# Crystals that contain lithium: elastic constant C11, effective electron mass and elastic constant C13

Using SIESTA 5.4.2 at the LDA level, the elastic constant C11, effective electron mass and elastic constant C13 were obtained for 12 crystals that contain lithium. They are listed below.

```
crystal	C11 (GPa)	electron mass (mₑ)	C13 (GPa)
LiBiO3 (R3c)	179	0.50	61.74
LiBiO3 (R-3c)	207	0.45	81.89
NaLi5Bi2 (P3m1)	64	0.28	4.88
LiAu3O2 (R-3m)	123	0.57	112.55
LiAlS2 (P3m1)	90	0.26	27.66
Li2TaNbO6 (R-3)	287	0.60	114.90
LiYO2 (P6_3/mmc)	193	0.49	50.36
LiYTe2 (R-3m)	81	0.34	22.86
Li4I3Cl (P3m1)	23	0.36	11.89
Na3LiO2 (R-3m)	59	0.33	33.96
Na2Li2SeS (R3m)	56	0.30	26.42
Na2Li2TeSe (R3m)	44	0.26	20.46
```

- The mean effective electron mass is 0.49 mₑ over the 6 crystals that contain oxygen and 0.30 mₑ over the remainder.
- There is a general tendency for the effective electron mass to increase with the elastic constant C13.
- Compare LiAlS2 with Li4I3Cl: the elastic constant C13 is 27.66 GPa and 11.89 GPa respectively, so LiAlS2 has the higher elastic constant C13, yet its effective electron mass is smaller (0.26 mₑ against 0.36 mₑ).

Calculations of this sort leave open whether all these crystals can be made. Some have so far existed only on paper.